Crystals that contain zirconium: effective hole mass and band gap

For this table I ran VASP with rSCAN on 14 crystals that contain zirconium and took their effective hole mass and band gap from the output. The atomic positions and cells were taken from a prior r2SCAN relaxation. Unlike the other columns, the mean atomic mass needs no calculation. The formula determines it.

| crystal | structure | mean atomic mass (u) | hole mass (mₑ) | band gap (eV) |
|---|---|---|---|---|
| Zr2Pb4Sb2O13 | Imm2 | 69.66 | 0.964 | 1.88 |
| ZrTiPb2O6 | P4/mmm | 64.95 | 0.471 | 2.66 |
| ZrTi2Pb3O9 | P4/mmm | 63.50 | 0.465 | 1.96 |
| LuZrNO2 | Pmma | 62.44 | 0.536 | 1.43 |
| ZrSnS4 | Imma | 56.36 | 0.725 | 0.65 |
| SrZrTiPbO6 | Pmm2 | 52.99 | 0.575 | 2.74 |
| YZrNO2 | Pmma | 45.23 | 0.518 | 1.29 |
| ZrHfSiGeO8 | P2 | 41.54 | 1.545 | 4.73 |
| Zr3GeO8 | Pmmm | 39.52 | 1.048 | 1.57 |
| BaZrAl2O6 | P4/mmm | 37.85 | 1.883 | 2.09 |
| Zr2SiGeO8 | I-4 | 34.26 | 1.558 | 4.65 |
| ZrTiO4 | Pmmm | 33.85 | 2.234 | 2.20 |
| SrZrAl2O6 | P4/mmm | 32.88 | 0.811 | 2.10 |
| ZrSi2GeO8 | Cm | 29.00 | 2.566 | 4.38 |

I see a general trend: a larger effective hole mass usually comes with a lower mean atomic mass. An exception I noticed is Zr2Pb4Sb2O13: its effective hole mass of 0.964 mₑ is above the 0.518 mₑ of YZrNO2, but its mean atomic mass, 69.66 u, is higher than the 45.23 u I get for YZrNO2. If I take only the 3 crystals that contain silicon, the effective hole mass averages 1.890 mₑ. The others average 0.930 mₑ. The spread in effective hole mass is set by ZrSi2GeO8, at 2.566 mₑ, and ZrTi2Pb3O9, at 0.465 mₑ.